Comparison of films that contain oxygen by calculated work function and density of states near the Fermi level

Calculations with optB88-vdW in SIESTA 5.4.2 were carried out for 6 films that contain oxygen. The resulting work function and density of states near the Fermi level are summarized in the table. The crystal structures had previously been relaxed with PBEsol.

| crystal | crystal structure | film | work function (eV) | DOS within 0.2 eV of the Fermi level (states/eV per atom) |
|---|---|---|---|---|
| NbRuO4(100) | Cmmm | 9.7 Å | 5.00 | 0.79 |
| V2O3(0001) | R-3c | 4.7 Å | 2.95 | 0.66 |
| VRuO4(100) | Cmmm | 9.8 Å | 5.38 | 0.52 |
| VAl3O6(0001) | – | 9 Å, V at the surface | 3.25 | 0.51 |
| NbWO4(010) | Cmmm | 7.0 Å | 5.40 | 0.46 |
| TiCrO4(100) | Cmmm | 9.6 Å | 6.47 | 0.35 |

The work function is largest for TiCrO4(100) (6.47 eV) and smallest for V2O3(0001) (2.95 eV). Across the table, a higher density of states near the Fermi level mostly coincides with a smaller work function. The tendency does not hold for NbRuO4(100) and V2O3(0001). With a density of states near the Fermi level of 0.79 states/eV per atom, NbRuO4(100) exceeds V2O3(0001) (0.66 states/eV per atom), but its work function, 5.00 eV, is larger than that of V2O3(0001), 2.95 eV. The work function of VRuO4(100) is 5.38 eV, that of VAl3O6(0001) is 3.25 eV, although their densities of states near the Fermi level are close, at 0.52 states/eV per atom and 0.51 states/eV per atom. A mean work function of 3.86 eV is obtained for the 3 crystals that contain vanadium, and one of 5.62 eV for the rest.